The table that follows gathers 12 crystals that contain titanium together with their densities of states near the Fermi level. The values are not measured but calculated, with PBE+SOC as implemented in GPAW 26.7.0. The crystal structures used here had previously been relaxed with PBEsol. Unlike the other columns, the mean atomic mass requires no calculation of the kind described here, since it is fixed by the formula.

| crystal | structure | mean atomic mass (u) | DOS within 0.2 eV of the Fermi level (states/eV per atom) |
|---|---|---|---|
| Ti2W3 | C2/m | 129 | 1.07 |
| TiTa | P-3m1 | 114 | 1.42 |
| Ti3Sn2Sb2 | C2/m | 89 | 0.84 |
| TiIrSi2 | P2_1/m | 74 | 0.55 |
| Ti2TaPtSi4 | Pmmm | 73 | 0.74 |
| TiCoNi2Ge4 | Pm | 64 | 0.57 |
| Ti2CdSi | Pmmm | 59 | 0.90 |
| Ti3TaSi4 | Pmmm | 55 | 0.59 |
| Ti4AlInC2 | P-6m2 | 45 | 0.32 |
| ZrTi3N4 | P4/mmm | 36 | 0.41 |
| TiN | rock salt | 31 | 0.41 |
| ScTiC2 | R-3m | 29 | 0.44 |

Of the crystals in the table, TiTa has the highest density of states near the Fermi level, 1.42 states/eV per atom, and Ti4AlInC2 the lowest, 0.32 states/eV per atom. By and large, mean atomic mass and density of states near the Fermi level move in the same direction in this table. A counterexample: TiIrSi2 (mean atomic mass 74 u, density of states near the Fermi level 0.55 states/eV per atom) and Ti2CdSi (mean atomic mass 59 u, density of states near the Fermi level 0.90 states/eV per atom). The mean atomic mass of TiIrSi2 is higher, yet its density of states near the Fermi level is lower.